We look at 13 crystals of space group P-6m2 in this table. The elastic constant C33, elastic constant C13, minimum optical phonon frequency and maximum zone-centre phonon frequency without LO shift were calculated with PET-MAD-S 1.6, using UPET.

| crystal | C33 (GPa) | C13 (GPa) | min. optical phonon at Γ (cm⁻¹) | max. phonon at Γ, no LO shift (cm⁻¹) |
|---|---|---|---|---|
| W2MoN3 | 593.82 | 222 | 66 | 482.9 |
| La2ZrS2N2 | 297.49 | 30 | 28 | 485.6 |
| Pt4GeSn | 282.78 | 125 | -58 | 221.2 |
| Mg2MoAs2F | 161.86 | 68 | 83 | 607.5 |
| Na6CS | 46.44 | 10 | -116 | 332.5 |
| VWN2 | 678.05 | 149 | 195 | 569.4 |
| SiGe | 175.43 | 30 | 65 | 466.5 |
| TiWPC | 381.74 | 165 | 90 | 593.1 |
| Li2NCl | 116.79 | 3 | 50 | 1466.7 |
| LaZn3As2P | 180.77 | 11 | 38 | 367.2 |
| W2SiB | 412.09 | 201 | 157 | 696.7 |
| Ca2Y2Bi2C | 89.25 | 32 | 55 | 428.0 |
| Mg2Cu2AsP | 100.30 | 33 | -45 | 293.7 |

Compare the elastic constant C13 with the elastic constant C33. On the whole, a higher elastic constant C13 comes with a higher elastic constant C33. Mg2Cu2AsP and LaZn3As2P break the pattern. Mg2Cu2AsP has the higher elastic constant C13, at 33 GPa against 11 GPa. Its elastic constant C33, 100.30 GPa, is lower than the 180.77 GPa of LaZn3As2P. The highest elastic constant C13 belongs to W2MoN3 (222 GPa). The lowest elastic constant C13 belongs to Li2NCl (3 GPa). The mean elastic constant C13 is 184 GPa for the 4 crystals that contain tungsten. It is 38 GPa for all the others. How should we read a negative phonon frequency? By convention it marks an imaginary frequency. So a negative entry in this table means the structure is unstable in its present form.